**Mean nearest-neighbour distance and maximum atomic spin moment for films with (111) faces: calculated values**

Listed below are 9 films with (111) faces with their mean nearest-neighbour distance and maximum atomic spin moment. All values were calculated with PBEsol in VASP 6.6.1.

```
crystal	crystal structure	film	mean nearest-neighbour distance (Å)	max. spin moment of an atom (μB)
Co(111)	fcc	22.1 Å	2.4255	1.7
FeCo3(111)	Cu3Au type	8.0 Å	2.4206	2.7
VPt3(111)	Cu3Au type	8.9 Å	2.6098	1.1
MnNi3(111)	Cu3Au type	6.1 Å	2.4507	3.5
EuF2(111)	fluorite	6.6 Å	2.4357	6.7
Fe(111)	fcc	3.9 Å	2.2916	0.4
Fe3Ni(111)	Cu3Au type	8.0 Å	2.4521	2.6
GaNi3(111)	–	8 Å, Ga at the surface	2.4533	0.3
Fe3Ni2Mo3(111)	–	8 Å, Mo at the surface	2.4217	1.5
```

No clear relation between the mean nearest-neighbour distance and the maximum atomic spin moment can be seen in this table. Similar values of mean nearest-neighbour distance, 2.4507 Å for MnNi3(111) and 2.4533 Å for GaNi3(111), go here with clearly different maximum atomic spin moments: 3.5 μB and 0.3 μB.